### Crystals that contain germanium compared by mean nearest-neighbour distance and density

For 16 crystals that contain germanium we calculated mean nearest-neighbour distance and density with MACE-MPA-0, using MACE 0.3.16, and collected the results in the table. The column for mean atomic mass is taken from the formula, not from the calculations.

| crystal | structure | mean nearest-neighbour distance (Å) | density (g/cm³) | mean atomic mass (u) |
|---|---|---|---|---|
| Ge2SnO6 | C222 | 1.77 | 3.543 | 40 |
| TiMoSi2Ge2 | C2 | 2.59 | 6.513 | 58 |
| WGe2PbO8 | Cmm2 | 1.96 | 7.861 | 55 |
| LaCrGe2 | Cmcm | 2.67 | 6.440 | 84 |
| Ca2GeO4 | P6_3mc | 1.87 | 3.366 | 31 |
| VGe2 | P6_222 | 2.60 | 7.418 | 65 |
| YMn6Si4Ge2 | P6/mmm | 2.49 | 6.270 | 52 |
| Si2GeN4 | R3m | 1.85 | 4.895 | 26 |
| HfGeSe | P4/nmm | 2.74 | 9.685 | 110 |
| HfSiGe3SnN8 | Pm | 1.86 | 5.675 | 47 |
| GeAs2Te2S2 | Imm2 | 2.48 | 5.053 | 77 |
| GeAs2Te2S2 | I-4m2 | 2.69 | 5.396 | 77 |
| TaSi2Ge2C | P3m1 | 2.17 | 6.141 | 66 |
| Ti4Ni4Si3Ge | Pm | 2.41 | 5.987 | 49 |
| SiGe | P1 | 2.41 | 4.250 | 50 |
| SiGe5 | Imm2 | 2.43 | 4.757 | 65 |

Crystals with a higher mean atomic mass mostly have a larger mean nearest-neighbour distance as well. The tendency does not hold for TaSi2Ge2C and YMn6Si4Ge2. The mean atomic mass of TaSi2Ge2C is higher, at 66 u against 52 u, but its mean nearest-neighbour distance is smaller: 2.17 Å against 2.49 Å. No crystal here exceeds the mean nearest-neighbour distance of HfGeSe, which is 2.74 Å, and none falls below that of Ge2SnO6, which is 1.77 Å.